**Comparing bulk modulus, formation energy and lattice parameter a in crystals of space group P312**

Here we look at 13 crystals of space group P312. For each one, the table gives the bulk modulus, formation energy and lattice parameter a, calculated with MACE-MPA-0 using MACE.

| crystal | bulk modulus (GPa) | formation energy (eV/atom) | a (Å) |
|---|---|---|---|
| Ta6C2N | 284 | -0.685 | 5.39 |
| Ta6CN2 | 295 | -0.787 | 5.37 |
| Zr4Al2CO | 122 | -1.063 | 5.68 |
| Hf4CS2N | 171 | -1.478 | 5.86 |
| SrPtTeO6 | 94 | -1.614 | 5.27 |
| AlGaCu2O4 | 149 | -1.826 | 5.13 |
| AlGaIn2O4 | 129 | -1.858 | 5.20 |
| ScTiSO6 | 164 | -2.277 | 4.79 |
| YTiSO6 | 143 | -2.343 | 4.89 |
| LuTiSO6 | 155 | -2.355 | 4.84 |
| LuTiSeO6 | 142 | -2.382 | 5.07 |
| LaTiSO6 | 150 | -2.385 | 4.97 |
| LuTiTeO6 | 149 | -2.554 | 5.25 |

The formation energy spans a range from -2.554 eV/atom for LuTiTeO6 up to -0.685 eV/atom for Ta6C2N. These are the lowest and highest values in the table. In this table, a larger lattice parameter a mostly comes with a higher formation energy. We should read this as a tendency, since not every pair of crystals follows it.

One exception is given by LuTiTeO6 and ScTiSO6, with values of lattice parameter a of 5.25 Å and 4.79 Å and values of formation energy of -2.554 eV/atom and -2.277 eV/atom. Here the crystal with the larger lattice parameter a, LuTiTeO6, has the lower formation energy. It is instructive to compare SrPtTeO6 with LuTiTeO6. Their lattice parameter a is almost the same (5.27 Å and 5.25 Å), yet the formation energy is -1.614 eV/atom for SrPtTeO6 and -2.554 eV/atom for LuTiTeO6.